**Ionisation energy, electron affinity and band gap of films that contain carbon**

This table holds the calculated ionisation energy, electron affinity and band gap of 7 films that contain carbon. The calculations were done in CP2K at the optB88-vdW level. Before these calculations, all structures were relaxed with PBEsol.

```json
[
  {"crystal": "SnC(11-20)", "crystal structure": "wurtzite", "film": "7.1 Å, H-capped", "ionisation energy (eV)": 5.0, "electron affinity (eV)": 2.1, "band gap (eV)": 2.972},
  {"crystal": "KCSN(010)", "crystal structure": "–", "film": "13 Å, S at the surface", "ionisation energy (eV)": 6.1, "electron affinity (eV)": 2.0, "band gap (eV)": 4.104},
  {"crystal": "Li2CO3(001)", "crystal structure": "C2/c", "film": "11.2 Å", "ionisation energy (eV)": 6.5, "electron affinity (eV)": 1.4, "band gap (eV)": 5.138},
  {"crystal": "K4SeC4S3N4(010)", "crystal structure": "–", "film": "13 Å, Se at the surface", "ionisation energy (eV)": 6.0, "electron affinity (eV)": 2.1, "band gap (eV)": 3.976},
  {"crystal": "K4TeC4S3N4(010)", "crystal structure": "–", "film": "13 Å, Te at the surface", "ionisation energy (eV)": 5.6, "electron affinity (eV)": 2.1, "band gap (eV)": 3.554},
  {"crystal": "Si2GeC(010)", "crystal structure": "Cm", "film": "3.4 Å", "ionisation energy (eV)": 4.9, "electron affinity (eV)": 4.0, "band gap (eV)": 0.914},
  {"crystal": "K4C4S3N4O(010)", "crystal structure": "–", "film": "13 Å, O at the surface", "ionisation energy (eV)": 5.9, "electron affinity (eV)": 1.7, "band gap (eV)": 4.185}
]
```

Si2GeC(010) has the largest electron affinity of all entries (4.0 eV), while Li2CO3(001) has the smallest (1.4 eV). The electron affinity and the band gap tend to move in opposite directions: where the electron affinity is larger, the band gap is usually smaller.